# Crystals that contain sulfur: bulk modulus, elastic constant C11 and mean nearest-neighbour distance

We ran HSE06 calculations in the unnamed code for 8 crystals that contain sulfur. The table shows the resulting bulk modulus, elastic constant C11 and mean nearest-neighbour distance.

| crystal | structure | bulk modulus (GPa) | C11 (GPa) | mean nearest-neighbour distance (Å) |
|---|---|---|---|---|
| BaS | rock salt | 44.1 | 95.59 | 3.20 |
| CdS | zinc blende | 59.5 | 73.49 | 2.55 |
| MgS | zinc blende | 59.5 | 74.81 | 2.45 |
| HgS | rock salt | 78.9 | 90.33 | 2.75 |
| LaS | rock salt | 87.6 | 211.69 | 2.93 |
| ZnS | rock salt | 95.5 | 152.36 | 2.54 |
| CeS | rock salt | 99.2 | 267.22 | 2.79 |
| YS | rock salt | 101.3 | 244.02 | 2.75 |

- On the whole, the elastic constant C11 is higher in crystals whose bulk modulus is higher.
- An example against the trend: CdS has a bulk modulus of 59.5 GPa, BaS one of 44.1 GPa. The elastic constant C11 of CdS is 73.49 GPa, which is lower than 95.59 GPa for BaS.
- The elastic constant C11 ranges from 73.49 GPa for CdS to 267.22 GPa for CeS.